**Table of volume per atom, minimum optical phonon frequency and bulk modulus for crystals of space group Fm-3m**

This table contains calculated volume per atom, minimum optical phonon frequency and bulk modulus for 17 crystals of space group Fm-3m. Method: r2SCAN. Program: unnamed code.

```json
[
  {"crystal": "Ca2SiGeO6", "volume per atom (Å³)": 9.73, "min. optical phonon at Γ (cm⁻¹)": -174.39, "bulk modulus (GPa)": 224},
  {"crystal": "KLaTi2O6", "volume per atom (Å³)": 11.88, "min. optical phonon at Γ (cm⁻¹)": -143.07, "bulk modulus (GPa)": 197},
  {"crystal": "K2TaSbO6", "volume per atom (Å³)": 12.55, "min. optical phonon at Γ (cm⁻¹)": 156.61, "bulk modulus (GPa)": 192},
  {"crystal": "NiCu6Pt", "volume per atom (Å³)": 11.90, "min. optical phonon at Γ (cm⁻¹)": 92.15, "bulk modulus (GPa)": 184},
  {"crystal": "SrSn2PbO6", "volume per atom (Å³)": 13.46, "min. optical phonon at Γ (cm⁻¹)": -169.31, "bulk modulus (GPa)": 169},
  {"crystal": "K2TaBiO6", "volume per atom (Å³)": 13.49, "min. optical phonon at Γ (cm⁻¹)": 95.15, "bulk modulus (GPa)": 161},
  {"crystal": "Zn6SnO8", "volume per atom (Å³)": 10.64, "min. optical phonon at Γ (cm⁻¹)": 61.39, "bulk modulus (GPa)": 159},
  {"crystal": "Sr2HfPbO6", "volume per atom (Å³)": 14.49, "min. optical phonon at Γ (cm⁻¹)": -185.35, "bulk modulus (GPa)": 153},
  {"crystal": "Sr2ZrPbO6", "volume per atom (Å³)": 14.64, "min. optical phonon at Γ (cm⁻¹)": -186.78, "bulk modulus (GPa)": 150},
  {"crystal": "Zn6WO8", "volume per atom (Å³)": 10.84, "min. optical phonon at Γ (cm⁻¹)": 51.68, "bulk modulus (GPa)": 129},
  {"crystal": "Ba2MgTeO6", "volume per atom (Å³)": 13.47, "min. optical phonon at Γ (cm⁻¹)": 127.06, "bulk modulus (GPa)": 126},
  {"crystal": "Ba2SnPbO6", "volume per atom (Å³)": 14.94, "min. optical phonon at Γ (cm⁻¹)": -164.71, "bulk modulus (GPa)": 125},
  {"crystal": "Sr2MgBiO6", "volume per atom (Å³)": 13.60, "min. optical phonon at Γ (cm⁻¹)": -127.09, "bulk modulus (GPa)": 119},
  {"crystal": "LiAg7", "volume per atom (Å³)": 17.01, "min. optical phonon at Γ (cm⁻¹)": 62.50, "bulk modulus (GPa)": 91},
  {"crystal": "YCd3", "volume per atom (Å³)": 22.66, "min. optical phonon at Γ (cm⁻¹)": 95.18, "bulk modulus (GPa)": 65},
  {"crystal": "Cs2NaMoF6", "volume per atom (Å³)": 17.24, "min. optical phonon at Γ (cm⁻¹)": 75.57, "bulk modulus (GPa)": 42},
  {"crystal": "Rb2SnCl6", "volume per atom (Å³)": 29.30, "min. optical phonon at Γ (cm⁻¹)": 28.82, "bulk modulus (GPa)": 14}
]
```

Between bulk modulus and minimum optical phonon frequency there is no evident correlation here. The 4 crystals that contain lead have a mean minimum optical phonon frequency of −176.54 cm⁻¹, the remaining ones a mean of 30.89 cm⁻¹.

Of all entries, K2TaSbO6 has the highest minimum optical phonon frequency, 156.61 cm⁻¹, and Sr2ZrPbO6 the lowest minimum optical phonon frequency, −186.78 cm⁻¹. Ba2MgTeO6 and Ba2SnPbO6 have nearly the same bulk modulus (126 GPa and 125 GPa), but their minimum optical phonon frequency differs clearly: 127.06 cm⁻¹ and −164.71 cm⁻¹. Where a frequency in the table is negative, the mode is imaginary. This indicates that the structure, as given, is not stable.